Substitution energy and maximum atomic spin moment across a set of point defects in crystals that contain aluminium

For 7 point defects in crystals that contain aluminium we list here the substitution energy and maximum atomic spin moment, which were obtained from calculations with PBE, carried out in CP2K.

| crystal | crystal structure | defect | substitution energy (eV) | max. spin moment of an atom (μB) |
|---|---|---|---|---|
| HfNbAl6 | C2/m | Fe-doped, cell of 24 atoms | 1.003 | 2.638 |
| AlF3 | ReO3 type | Ti-doped, cell of 32 atoms | 1.139 | 1.014 |
| Al2S3 | P6_1 | P-doped, cell of 30 atoms | 2.439 | 0.726 |
| Al3GaO6 | R3 | Sn-doped, cell of 40 atoms | 3.760 | 0.651 |
| AlGa3O6 | Cm | Pb-doped, cell of 30 atoms | 4.144 | 0.486 |
| AlBO3 | R-3c | Ge-doped, cell of 40 atoms | 5.850 | 0.726 |
| AlN | wurtzite | Pb-doped, −1.5% biaxial strain in the (0001) plane, cell of 36 atoms | 7.354 | 0.304 |

Among these crystals the substitution energy is highest for Pb-doped AlN, at 7.354 eV, and lowest for Fe-doped HfNbAl6, at 1.003 eV. Comparing the maximum atomic spin moment with the substitution energy, one finds that a larger maximum atomic spin moment goes with a lower substitution energy in most of the table. Compare Ge-doped AlBO3 and Sn-doped Al3GaO6. Although the maximum atomic spin moment of Ge-doped AlBO3 is larger (0.726 μB against 0.651 μB), its substitution energy (5.850 eV) is higher than the 3.760 eV of Sn-doped Al3GaO6. The defect energies assume neutral defects and atoms exchanged with the pure elements.